## Sheets that contain sulfur: electron affinity, minimum direct gap and ionisation energy

Calculated values of the electron affinity, minimum direct gap and ionisation energy for 9 sheets that contain sulfur are collected in the table. The calculations used r2SCAN+rVV10 in VASP. Before these calculations, the structures had been relaxed with another method, PBE+D3(BJ).

```
crystal                         form  electron affinity (eV)  minimum direct gap (eV)  ionisation energy (eV)
ZrSnS4                      4 layers                     6.5                     1.15                     6.8
ZrHfS4                      2 layers                     5.3                     1.35                     6.7
HfSn2S6                 single layer                     5.8                     1.52                     7.1
GeS2                        2 layers                     4.3                     1.88                     5.9
ZrHf2S6                     2 layers                     5.3                     1.90                     6.7
MoS2           turned 180°, S over S                     4.2                     1.91                     5.9
ZrS2     parallel, S over a deeper S                     5.4                     1.97                     6.7
SnS2     parallel, S over a deeper S                     5.2                     2.04                     7.1
HfS2                    single layer                     5.1                     2.42                     6.7
```

A larger electron affinity mostly goes with a higher ionisation energy in this table. Compare ZrS2 with SnS2. The electron affinity of ZrS2 is larger (5.4 eV against 5.2 eV), while its ionisation energy is lower (6.7 eV against 7.1 eV).